### Crystals that contain nitrogen: mean nearest-neighbour distance and density of states near the Fermi level

For 9 crystals that contain nitrogen, mean nearest-neighbour distance and density of states near the Fermi level were calculated with r2SCAN+rVV10 using VASP. The results are listed below. Mean atomic mass comes directly from the chemical formula, not from the calculations.

```
crystal     structure  mean nearest-neighbour distance (Å)  DOS within 0.2 eV of the Fermi level (states/eV per atom)  mean atomic mass (u)
TaNb3As2N2         Cm                               2.3589                                                      0.158                  79.7
TaNbN2          P-3m1                               2.2214                                                      0.260                  75.5
ZrMoN2          P-3m1                               2.2212                                                      0.343                  53.8
Ta2W3CN4         P3m1                               2.1871                                                      0.399                  98.1
GaBAsN           P3m1                               2.0734                                                      0.206                  42.4
Ga3InAsN3        P3m1                               2.0413                                                      0.071                  55.1
InBN2           P-6m2                               1.8982                                                      0.112                  38.4
ScBN2           P-6m2                               1.8538                                                      0.431                  20.9
AlBAsN             Cm                               1.7759                                                      0.120                  31.7
```

At the top of the mean nearest-neighbour distance range is TaNb3As2N2 with 2.3589 Å. At the bottom is AlBAsN with 1.7759 Å. In most pairs of crystals, the one with the higher mean atomic mass also has the larger mean nearest-neighbour distance. Ta2W3CN4 and TaNbN2 do not fit this pattern. Mean atomic mass is higher for Ta2W3CN4 (98.1 u against 75.5 u), while its mean nearest-neighbour distance is smaller (2.1871 Å against 2.2214 Å).